I calculated the minimum direct gaps of 6 crystals of space group P6_3/mmc with r2SCAN, using GPAW 26.7.0, and the values are collected below. The geometries used here had been relaxed with PBEsol in advance. I list the mean atomic mass for reference. It comes from the formula, not from the calculations.

```
crystal  mean atomic mass (u)  minimum direct gap (eV)
C                          12                    5.218
AlN                        20                    4.037
LiO                        11                    2.872
Ca3ReH7                    28                    1.616
Si                         28                    1.365
Ba3ReH7                    55                    0.683
```

As a tendency, the crystals whose minimum direct gap is larger have a lower mean atomic mass. One exception is C: its minimum direct gap is larger than that of LiO (5.218 eV against 2.872 eV), yet its mean atomic mass is higher (12 u against 11 u). At the top of the range in minimum direct gap is C with 5.218 eV, at the bottom Ba3ReH7 with 0.683 eV.